## Calculated density and volume per atom for crystals that contain silver

Calculated density and volume per atom of 6 crystals that contain silver. Method PBE, program unnamed. Unlike the other columns, mean atomic mass follows directly from the formula. The calculations leave open whether every crystal here can be made. Some are known only on paper.

```
crystal     structure  density (g/cm³)  volume per atom (Å³)  mean atomic mass (u)
Ag2GeS3        Cmc2_1             4.63                 22.99                 64.09
CaLaAg4Ge4       C2/m             7.07                 21.17                 90.10
Na6AgAuO4        Cmmm             3.77                 18.62                 42.23
ErAgSO          I-4m2             7.45                 18.02                 80.80
Li2MgZnAg4       R-3m             6.68                 16.63                 66.88
Li4AgAuF10       Amm2             3.62                 14.99                 32.66
```

Mostly, a crystal with a higher density also has a higher mean atomic mass. For ErAgSO the density is higher than for CaLaAg4Ge4 (7.45 g/cm³, 7.07 g/cm³), but the mean atomic mass is lower (80.80 u, 90.10 u). More room per atom (21.17 Å³ for CaLaAg4Ge4, 18.02 Å³ for ErAgSO) makes CaLaAg4Ge4 the less dense crystal, even with heavier atoms. Of all entries, ErAgSO has the highest density and Li4AgAuF10 the lowest density, with 7.45 g/cm³ and 3.62 g/cm³.